The table lists the formation energy and maximum zone-centre phonon frequency without LO shift of 11 crystals of space group P3m1, calculated with PBE+D3(BJ) in CP2K 2026.2. Whether each of these crystals can be made is not shown by such calculations. Some exist only on paper.

| crystal | formation energy (eV/atom) | max. phonon at Γ, no LO shift (cm⁻¹) |
|---|---|---|
| LaLuO3 | -3.45 | 519 |
| AlInSbP | -0.19 | 409 |
| Al2GaSb2As | -0.15 | 361 |
| GaInP2 | -0.28 | 358 |
| Al2BiAs | -0.06 | 354 |
| ZnHgPI | -0.28 | 328 |
| In2TlP3 | -0.04 | 324 |
| GaInSb2 | -0.05 | 222 |
| Cd2AsCl | -0.35 | 206 |
| ZnHgBiI | -0.13 | 206 |
| HgPbSe2 | -0.20 | 172 |

Within this table, the formation energy does not follow the maximum zone-centre phonon frequency without LO shift in any clear way. The 3 crystals that contain mercury have a mean maximum zone-centre phonon frequency without LO shift of 235 cm⁻¹, the others one of 344 cm⁻¹.